Fermi velocity and density of states near the Fermi level across crystals of two elements

Here are Fermi velocity and density of states near the Fermi level for 19 crystals of two elements. None of these are measured. They were calculated with LDA in SIESTA. The crystal structures were relaxed beforehand with PBE.

```
crystal     structure  mean Fermi velocity (×10⁵ m/s)  DOS within 0.2 eV of the Fermi level (states/eV per atom)
NiPd        CsCl type                            2.42                                                      1.730
NiPd           P4/mmm                            2.62                                                      1.800
CoCu          WC type                            2.81                                                      1.189
CoAg             R-3m                            2.91                                                      1.276
FePd3      Cu3Au type                            2.93                                                      0.872
FeNi             C2/m                            2.95                                                      0.897
FeNi           P4/nmm                            2.95                                                      0.950
NiPt             R-3m                            3.09                                                      1.643
FeRu             Cmmm                            3.42                                                      1.388
CuRu          WC type                            3.53                                                      1.300
VZn3       Cu3Au type                            3.57                                                      0.501
ScNb             R-3m                            3.96                                                      1.347
Ti2Pd          I4/mmm                            4.00                                                      0.668
CoMo             R-3m                            4.07                                                      1.262
IrRu3            R-3m                            6.03                                                      1.029
CuPt             R-3m                            7.42                                                      0.430
Ir2P     antifluorite                            9.39                                                      0.319
GaSn        NiAs type                           10.79                                                      0.438
CuSn        NiAs type                           11.25                                                      0.329
```

There is a tendency here. A higher density of states near the Fermi level mostly means a lower Fermi velocity. ScNb and FePd3 are one exception. The density of states near the Fermi level of ScNb is higher (1.347 states/eV per atom against 0.872 states/eV per atom). But its Fermi velocity is higher (3.96 ×10⁵ m/s against 2.93 ×10⁵ m/s). The density of states near the Fermi level ranges from 0.319 states/eV per atom for Ir2P to 1.800 states/eV per atom for NiPd (P4/mmm). Consider the 5 crystals that contain nickel. On average their density of states near the Fermi level is 1.404 states/eV per atom. The remaining crystals average 0.882 states/eV per atom.